# A table of electron affinity, band gap and ionisation energy for films with (110) faces

The table lists electron affinity, band gap and ionisation energy for 6 films with (110) faces. All values were obtained from PW91 calculations in VASP. Prior to these calculations, the geometries were relaxed using PBE.

<table>
<tr><th>crystal</th><th>crystal structure</th><th>film</th><th>electron affinity (eV)</th><th>band gap (eV)</th><th>ionisation energy (eV)</th></tr>
<tr><td>NbBO4(110)</td><td>I4_1/amd</td><td>8.9 Å</td><td>5.324</td><td>2.6</td><td>7.936</td></tr>
<tr><td>GaAgSe2(110)</td><td>I-42d</td><td>8.6 Å</td><td>4.440</td><td>1.3</td><td>5.734</td></tr>
<tr><td>CdS(110)</td><td>zinc blende</td><td>4.2 Å</td><td>3.955</td><td>2.1</td><td>6.049</td></tr>
<tr><td>GeSn(110)</td><td>zinc blende</td><td>6.6 Å, H-capped</td><td>3.884</td><td>0.8</td><td>4.726</td></tr>
<tr><td>MgCdO2(110)</td><td>P4/mmm</td><td>11.5 Å</td><td>3.863</td><td>0.4</td><td>4.265</td></tr>
<tr><td>ZrO2(110)</td><td>I4_1/amd</td><td>4.3 Å</td><td>2.638</td><td>2.7</td><td>5.358</td></tr>
</table>

The data show a tendency for ionisation energy to be higher where band gap is larger. For ZrO2(110) and CdS(110), the trend is reversed: 2.7 eV against 2.1 eV in band gap, but 5.358 eV against 6.049 eV in ionisation energy, so the ionisation energy of ZrO2(110) is lower. We find the smallest band gap for MgCdO2(110), 0.4 eV, and the largest for ZrO2(110), 2.7 eV.